# Computed minimum direct gap, ionisation energy and mean nearest-neighbour distance for films that contain barium

The table lists the minimum direct gap, ionisation energy and mean nearest-neighbour distance of 17 films that contain barium, calculated with PBE in VASP.

| crystal | crystal structure | film | minimum direct gap (eV) | ionisation energy (eV) | mean nearest-neighbour distance (Å) |
|---|---|---|---|---|---|
| Ba2AgSb(110) | Heusler | 14.8 Å | 0.5 | 2.946 | 3.551 |
| BaTe(110) | rock salt | 17.5 Å | 1.3 | 3.936 | 3.472 |
| BaS(001) | rock salt | 12.9 Å | 2.2 | 4.225 | 3.138 |
| BaCl2(110) | – | 10 Å, Ba at the surface | 4.8 | 6.251 | 3.082 |
| BaCd2Sb2(11-20) | P-3m1 | 9.7 Å | 0.7 | 3.792 | 3.005 |
| BaSrCl4(110) | – | 10 Å, Sr at the surface | 4.6 | 6.393 | 2.986 |
| Ba3BiN(10-10) | P6_3/mmc | 20.2 Å | 0.5 | 3.044 | 2.920 |
| BaMg2Sb2(10-11) | P-3m1 | 7.4 Å | 1.0 | 4.475 | 2.908 |
| BaClF(100) | P4/nmm | 6.6 Å | 4.8 | 6.005 | 2.749 |
| BaO(110) | rock salt | 7.9 Å | 1.7 | 2.724 | 2.519 |
| Ba2PbO4(001) | I4/mmm | 6.7 Å | 1.7 | 3.735 | 2.385 |
| Ba2SnO4(001) | I4/mmm | 6.7 Å | 2.2 | 3.548 | 2.313 |
| Ba2LaNbO6(010) | C2/m | 12.3 Å | 2.5 | 4.948 | 2.179 |
| Ba2YNbO6(110) | Fm-3m | 6.0 Å | 2.3 | 4.971 | 2.120 |
| Ba2CaMoO6(110) | Fm-3m | 6.0 Å | 2.5 | 4.728 | 2.108 |
| BaLaGaO4(100) | I4mm | 6.0 Å | 1.5 | 3.926 | 2.101 |
| BaMgC2O6(11-20) | R-3m | 10.2 Å | 3.9 | 6.441 | 1.509 |

On the whole, the ionisation energy rises with the minimum direct gap, though not in every case. The tendency does not hold for Ba2SnO4(001) and BaMg2Sb2(10-11): the minimum direct gap of Ba2SnO4(001) is larger (2.2 eV against 1.0 eV), but its ionisation energy, 3.548 eV, is lower than that of BaMg2Sb2(10-11), 4.475 eV. For the 3 crystals that contain chlorine, the minimum direct gap averages 4.7 eV. The remaining crystals average 1.8 eV.